## Table of shear modulus, elastic constant C44 and bulk modulus for crystals of space group R3m

We calculate the shear modulus, elastic constant C44 and bulk modulus of 9 crystals of space group R3m. We use PET-OMAD-S+D3(BJ) and run the calculations in UPET 0.3.1. The table below shows the results. The mean atomic mass is not a calculated result. It follows from the formula alone.

| crystal | shear modulus (GPa) | C44 (GPa) | bulk modulus (GPa) | mean atomic mass (u) |
|---|---|---|---|---|
| YAl2InN4 | 129.6 | 113.9 | 200.05 | 39.2 |
| MgSnN2 | 56.3 | 45.2 | 126.73 | 42.8 |
| GaAlP2 | 43.8 | 38.1 | 85.78 | 39.7 |
| BiSbTe2S | 23.8 | 34.6 | 49.27 | 123.6 |
| Ga7Sb2As5 | 33.9 | 29.9 | 63.66 | 79.0 |
| Al7Sb2As5 | 32.1 | 28.7 | 65.58 | 57.6 |
| In7Sb2As5 | 22.6 | 20.4 | 54.84 | 101.6 |
| HfSiC2 | 53.4 | 19.6 | 171.85 | 57.6 |
| In5BiSb4 | 19.5 | 17.2 | 41.81 | 127.0 |

- The elastic constant C44 and the mean atomic mass tend to move in opposite directions. A higher elastic constant C44 usually goes with a lower mean atomic mass.
- An exception is BiSbTe2S against HfSiC2: BiSbTe2S has the higher elastic constant C44 of the two (34.6 GPa against 19.6 GPa), yet its mean atomic mass of 123.6 u is higher than that of HfSiC2 (57.6 u).
- The mean elastic constant C44 is 60.2 GPa for the 3 crystals that contain aluminium and 27.8 GPa for all others.